Calculations with PBEsol in Quantum ESPRESSO supplied the gap between filled and empty levels and maximum atomic spin moment shown below for 13 point defects in crystals that contain oxygen.

| crystal | crystal structure | defect | gap between filled and empty levels (eV) | max. spin moment of an atom (μB) |
|---|---|---|---|---|
| Y2O3 | Ia-3 | far pair of Au dopants, cell of 40 atoms | 0.09 | 0.77 |
| LiAlO2 | P4_12_12 | Li vacancy, cell of 31 atoms | 0.00 | 0.14 |
| CaCu2O2 | I4_1/amd | 12.5% Co | 0.18 | 1.61 |
| HfSiO4 | I4_1/amd | Br-doped, cell of 36 atoms | 0.92 | 0.09 |
| Li3Al2GaO6 | C2/m | Hg-doped, cell of 36 atoms | 0.14 | 0.23 |
| La3Al3N2O6 | Cm | Al vacancy (4-fold site), cell of 27 atoms | 0.00 | 0.79 |
| MgCdSn2O6 | R3 | Cd vacancy, cell of 39 atoms | 0.00 | 0.25 |
| LiO | P6_3/mmc | Li vacancy (site 2 of 2), cell of 31 atoms | 0.00 | 0.11 |
| Si2GeO6 | C2 | In-doped, cell of 36 atoms | 0.00 | 0.11 |
| NaFeO2 | C2/m | Co-doped, cell of 32 atoms | 0.03 | 3.58 |
| LaAl2BiO6 | R32 | Ti-doped, cell of 40 atoms | 0.00 | 0.74 |
| AlGaO3 | Cm | 8.33% P | 0.44 | 0.27 |
| Ca4Al6O13 | I-43m | 3.85% N | 1.15 | 0.57 |

The values give no sign of a systematic link between the gap between filled and empty levels and the maximum atomic spin moment.